The table lists the Drude plasma energies of 9 crystals of space group P-6m2, calculated with PBEsol in VASP 6.6.1. No calculation is involved in the mean atomic mass, which is determined by the formula.

| crystal | Drude plasma energy (eV) | mean atomic mass (u) |
|---|---|---|
| Ta2CrCN2 | 2.268 | 75.65 |
| Ta2WCN2 | 2.339 | 97.63 |
| Ta2MoCN2 | 2.688 | 82.98 |
| AlRh3 | 5.284 | 83.93 |
| CoNiPd2 | 5.878 | 82.62 |
| Ni2SnBi | 6.001 | 111.27 |
| Ir3Mo | 6.646 | 168.15 |
| CoIrRu2 | 6.754 | 113.32 |
| PtRu3 | 6.883 | 124.57 |

PtRu3 shows the highest Drude plasma energy, 6.883 eV, while Ta2CrCN2 shows the lowest Drude plasma energy, 2.268 eV. In most cases, a higher mean atomic mass goes with a higher Drude plasma energy.

The tendency does not hold for Ta2WCN2 and CoNiPd2. The mean atomic mass of Ta2WCN2 is higher, 97.63 u against 82.62 u, but its Drude plasma energy, 2.339 eV, is lower than that of CoNiPd2, 5.878 eV. In the series Ta2CrCN2 2.268 eV, Ta2MoCN2 2.688 eV, Ta2WCN2 2.339 eV, one element is replaced by the next one down its group, but the Drude plasma energy neither rises nor falls throughout. Although Ta2MoCN2 and CoNiPd2 differ little in mean atomic mass, with 82.98 u and 82.62 u, the Drude plasma energy is 2.688 eV for Ta2MoCN2 and 5.878 eV for CoNiPd2.